This table gives calculated values of the mean nearest-neighbour distance and work function for 19 films with (001) faces. The calculations were carried out with PBEsol in Quantum ESPRESSO 7.5.

```
crystal,crystal structure,film,mean nearest-neighbour distance (Å),work function (eV)
Zr4HfN5(001),I4/m,6.8 Å,2.200,2.3
Ca2CuO3(001),Immm,18.1 Å,2.046,2.7
Y(001),fcc,12.4 Å,3.433,2.8
HfSn(001),P2_13,11.2 Å,2.921,3.9
GaIn(001),–,"9 Å, Ga at the surface",2.976,4.0
HfC(001),rock salt,9.2 Å,2.256,4.0
Fe4Co(001),I4/mmm,21.1 Å,2.419,4.0
PtSn4(001),Ccce,6.4 Å,2.638,4.3
CoNi(001),Pmmn,4.3 Å,2.296,4.3
Si(001),–,"10 Å, Si at the surface",2.421,4.3
ZrGe(001),rock salt,5.4 Å,2.736,4.4
CoCu(001),Pmmn,20.1 Å,2.422,4.5
NiSi(001),Pnma,11.1 Å,2.260,4.5
VNiAg(001),–,"8 Å, Ag at the surface",2.456,4.5
TiC(001),rock salt,6.4 Å,2.111,4.5
Nb2W(001),Fmmm,13.7 Å,2.740,4.6
Ag(001),fcc,4.1 Å,2.828,4.6
Co2P(001),Pnma,6.5 Å,2.166,5.0
MnFe2Ni3(001),P2/m,18.2 Å,2.439,5.0
```

The mean nearest-neighbour distance ranges from 2.046 Å for Ca2CuO3(001) to 3.433 Å for Y(001). The work function does not follow the mean nearest-neighbour distance in any evident way here. Little separates Zr4HfN5(001) and Co2P(001) in mean nearest-neighbour distance (2.200 Å and 2.166 Å), but their work function clearly differs, at 2.3 eV and 5.0 eV respectively.